The table lists the elastic constant C12, minimum optical phonon frequency, elastic constant C13 and linear thermal expansion coefficient at 300 K of 9 crystals of two elements, calculated with PET-OMAD-S in UPET.

| crystal | C12 (GPa) | min. optical phonon at Γ (cm⁻¹) | C13 (GPa) | linear thermal expansion at 300 K (×10⁻⁶/K) |
|---|---|---|---|---|
| WMo3 (P4/mmm) | 187.26 | 132.4 | 186 | 5 |
| WAs (I4_1md) | 204.18 | 100.6 | 167 | 6 |
| CuRu (WC type) | 235.48 | 132.2 | 134 | 9 |
| NiS (NiAs type) | 128.34 | 97.1 | 122 | 21 |
| VSe (WC type) | 88.49 | 299.0 | 92 | 11 |
| V2In (I4/mmm) | 133.34 | 158.0 | 88 | 9 |
| Al4Cu (I4/mmm) | 59.44 | 80.3 | 59 | 15 |
| MgSe (R3m) | 42.74 | 36.7 | 34 | 3 |
| SiSn (P3m1) | 39.75 | 41.6 | 33 | 4 |

Of the crystals listed, WMo3 has the highest elastic constant C13, at 186 GPa, and SiSn the lowest, at 33 GPa. The elastic constant C13 and the elastic constant C12 tend to rise together, with a higher elastic constant C13 usually accompanied by a higher elastic constant C12. One departure from this is found for WMo3 compared with CuRu. The elastic constant C13 is higher for WMo3 (186 GPa against 134 GPa), but the elastic constant C12 is lower (187.26 GPa against 235.48 GPa).